## Crystals with the fcc structure compared by Fermi velocity and density of states near the Fermi level

Calculated values of Fermi velocity and density of states near the Fermi level for 6 crystals with the fcc structure follow. All runs used PBE+SOC in GPAW 26.7.0. Structure relaxation was done separately, with PBE.

```
crystal  mean Fermi velocity (×10⁵ m/s)  DOS within 0.2 eV of the Fermi level (states/eV per atom)
Au                                 12.4                                                        0.3
Ir                                  6.9                                                        1.0
Ru                                  6.6                                                        1.1
Rh                                  5.7                                                        1.4
Ca                                  3.7                                                        1.3
Ba                                  2.4                                                        1.7
```

The Fermi velocity is highest for Au (12.4 ×10⁵ m/s) and lowest for Ba (2.4 ×10⁵ m/s). Where the density of states near the Fermi level is higher, the Fermi velocity is mostly lower. Rh runs against this: its density of states near the Fermi level is higher than that of Ca (1.4 states/eV per atom against 1.3 states/eV per atom), but its Fermi velocity is higher (5.7 ×10⁵ m/s against 3.7 ×10⁵ m/s).